For 8 crystals with the fluorite structure, the formation energy, Fermi velocity and lattice parameter a were calculated with LDA using CP2K, and the results are collected in the table below.

\begin{tabular}{lrrr}
\hline
crystal & formation energy (eV/atom) & mean Fermi velocity (×10⁵ m/s) & a (Å) \\
\hline
CO2 & 1.99 & 4.148 & 4.3757 \\
CoSi2 & -0.51 & 7.623 & 5.2736 \\
LaH2 & -0.76 & 5.503 & 5.5679 \\
LaN2 & 0.15 & 3.339 & 5.7477 \\
CuCl2 & -0.30 & 1.995 & 5.9819 \\
ZrS2 & -1.52 & 3.647 & 6.1415 \\
ZrSe2 & -1.08 & 3.601 & 6.4644 \\
GePb2 & 0.18 & 8.439 & 6.9795 \\
\hline
\end{tabular}

For the crystals considered here, the formation energy and the Fermi velocity vary largely independently of each other. Among these crystals, the Fermi velocity is highest for GePb2 (8.439 ×10⁵ m/s) and lowest for CuCl2 (1.995 ×10⁵ m/s).